Table of densities of states near the Fermi level for crystals that contain platinum

We calculated the densities of states near the Fermi level of 19 crystals that contain platinum with AM05 in Quantum ESPRESSO 7.5. The table reports the results. Before these calculations, the structures were relaxed with PBEsol. Unlike the other columns, the mean atomic mass requires no calculation beyond the formula.

| crystal | structure | mean atomic mass (u) | DOS within 0.2 eV of the Fermi level (states/eV per atom) |
|---|---|---|---|
| NiPt | P4/mmm | 126.9 | 1.490 |
| PdPtSi | Pm | 109.9 | 0.196 |
| Co2Pt2SiSn3 | Pm | 111.5 | 0.527 |
| La2PtGeO6 | R-3 | 64.2 | 0.443 |
| Fe3PtB2 | Fmm2 | 64.0 | 0.649 |
| CoNiPt2 | R3m | 126.9 | 1.121 |
| TaPtSi2 | Pmn2_1 | 108.0 | 0.645 |
| PtSn2 | fluorite | 144.2 | 0.343 |
| PtSi | Pnma | 111.6 | 0.232 |
| Pt2Si | I4/mmm | 139.4 | 0.247 |
| CoCuPt2 | R3m | 128.2 | 0.839 |
| TiPtSi2 | Pmn2_1 | 74.8 | 0.352 |
| Al4Ni3Pt | P4/mmm | 59.9 | 0.411 |
| Co2PdPt3Si3 | Amm2 | 99.3 | 0.737 |
| La2PtSnO6 | R-3 | 68.8 | 0.422 |
| Cu2Pt | Immm | 107.4 | 0.419 |
| PdPtSi2 | Pmn2_1 | 89.4 | 0.230 |
| NiPd2PtSi4 | Pm | 72.4 | 0.263 |
| Pt2SiGe | P2_1/m | 122.7 | 0.248 |

Within this set, knowing the mean atomic mass of a crystal says little about its density of states near the Fermi level. The density of states near the Fermi level is highest for NiPt (1.490 states/eV per atom). It is lowest for PdPtSi (0.196 states/eV per atom).